## Mean nearest-neighbour distance and surface energy of films that contain aluminium

The calculations cover 12 films that contain aluminium. They were run with EAM in LAMMPS. The table collects the resulting mean nearest-neighbour distance and surface energy.

| crystal | crystal structure | film | mean nearest-neighbour distance (Å) | surface energy (J/m²) |
|---|---|---|---|---|
| MgAl2(100) | Cmcm | 8.3 Å | 2.8737 | 0.748 |
| Al5Ag(001) | P2/m | 6.9 Å | 2.8137 | 0.976 |
| AlAg(11-20) | R-3m | 8.7 Å | 2.7829 | 1.123 |
| TiAl4Cu(010) | Amm2 | 7.9 Å | 2.7481 | 1.122 |
| Al5NiAg2(110) | Pmm2 | 4.7 Å | 2.6967 | 1.037 |
| Al4Cu(001) | Immm | 7.0 Å | 2.6645 | 1.024 |
| Al3CuPt(11-20) | P3m1 | 4.2 Å | 2.5932 | 1.141 |
| Al3Ni(010) | C2/m | 5.6 Å | 2.5656 | 1.379 |
| AlCu5(100) | C2/m | 6.3 Å | 2.5480 | 1.304 |
| AlCu8(100) | I4/mmm | 7.6 Å | 2.5314 | 1.497 |
| AlFe2Co3(110) | P4/mmm | 8.1 Å | 2.4450 | 1.689 |
| AlCo(110) | CsCl type | 10.1 Å | 2.4021 | 2.837 |

A larger mean nearest-neighbour distance usually means a lower surface energy in this table. The link is a tendency, not an exact one. Compare AlAg(11-20) with Al4Cu(001). The mean nearest-neighbour distance of AlAg(11-20) is larger, 2.7829 Å against 2.6645 Å. But the surface energy of AlAg(11-20) is higher, 1.123 J/m² against 1.024 J/m². The range of the surface energy runs from 0.748 J/m² for MgAl2(100) to 2.837 J/m² for AlCo(110).